Calculated change in volume per atom, substitution energy and distance to the site's neighbours of aluminium-doped crystals

The table below lists the change in volume per atom, substitution energy and distance to the site's neighbours of 13 aluminium-doped crystals, as calculated with SevenNet-l3i5 in SevenNet.

| crystal | crystal structure | defect | change in volume (%) | substitution energy (eV) | mean distance to neighbours (Å) |
|---|---|---|---|---|---|
| Ni4CuAuSn2 | R-3m | Al-doped, cell of 32 atoms | 2.07 | 0.2 | 2.93 |
| SiO2 | P4_2/mnm | Al-doped, cell of 24 atoms | 1.78 | 0.4 | 1.87 |
| Si2GeN4 | I-42d | Al-doped, cell of 28 atoms | 1.61 | 0.7 | 1.87 |
| SrSi2 | P4_332 | Al-doped, cell of 24 atoms | 1.06 | 0.1 | 2.49 |
| CoNiSi4 | R-3m | Al-doped, cell of 24 atoms | 0.81 | -0.2 | 2.55 |
| W3Si4Ge2 | C2/m | Al-doped, cell of 27 atoms | 0.48 | -0.2 | 2.68 |
| SiC | wurtzite | Al-doped, −0.75% biaxial strain in the (0001) plane, cell of 36 atoms | 0.15 | 0.7 | 1.98 |
| Ti2Si3Ge | C222_1 | Al-doped, cell of 24 atoms | 0.13 | -0.1 | 2.86 |
| ZrHfGe2O8 | I-4 | Al-doped, cell of 24 atoms | -0.06 | -1.6 | 1.81 |
| YGa2N3 | P3m1 | Al-doped, cell of 24 atoms | -0.71 | -1.6 | 1.97 |
| Ga2O3 | C2/m | Al-doped, cell of 30 atoms | -0.85 | -2.8 | 1.79 |
| ZnHgSe2 | R3m | Al-doped, −1% biaxial strain in the (0001) plane, cell of 28 atoms | -1.06 | -1.9 | 2.42 |
| Hg2SeS | P3m1 | Al-doped, cell of 32 atoms | -1.43 | -1.7 | 2.42 |

Crystals with a higher substitution energy are generally found to have a larger change in volume per atom as well, although the trend is not followed in every case. The trend does not hold for Al-doped SiC and Al-doped SrSi2: although Al-doped SiC has the higher substitution energy of the two (0.7 eV against 0.1 eV), its change in volume per atom of 0.15 % is smaller than the 1.06 % of Al-doped SrSi2.